The table lists the ionisation energy and band gap of 14 films with (100) faces, calculated with HSE06 in VASP. Structure relaxation was done separately, with PBEsol, before these runs.

```
crystal          crystal structure    film  ionisation energy (eV)  band gap (eV)
Al2O3(100)                    C2/m  11.5 Å                     8.2          6.105
MgH2(100)                   rutile  15.6 Å                     6.8          4.334
HfTiO4(100)                  I-4m2   9.7 Å                     7.4          3.839
LaTeF(100)                  P4/nmm   4.3 Å                     5.9          2.907
BaAl2Te4(100)                 I422   8.5 Å                     6.0          2.857
TiSiO4(100)                   Cmmm  15.6 Å                     8.6          2.473
Al2Ga2InP5(100)              I-4m2   3.9 Å                     5.9          2.450
LiBeAs(100)                 P4/nmm  11.2 Å                     4.5          1.845
YAgTe2(100)                P-42_1m  17.3 Å                     5.7          1.331
Sc2GeTe4(100)                I-4m2   8.7 Å                     4.9          1.085
Pb2SeS(100)                 P4/nmm   6.4 Å                     4.7          0.952
LiMgAs(100)                 P4/nmm   7.9 Å                     3.8          0.681
Te5Se(100)                      C2   5.9 Å                     5.6          0.628
Al5SbAs4(100)                I-4m2   6.1 Å                     5.3          0.392
```

The ionisation energy is highest for TiSiO4(100), at 8.6 eV, and lowest for LiMgAs(100), at 3.8 eV. Crystals with a higher ionisation energy mostly have a larger band gap as well. Te5Se(100) and LiBeAs(100) go against this tendency. Te5Se(100) has the higher ionisation energy (5.6 eV against 4.5 eV), yet its band gap is smaller: 0.628 eV against 1.845 eV. The 3 crystals that contain oxygen have a mean ionisation energy of 8.1 eV, the others a mean of 5.4 eV.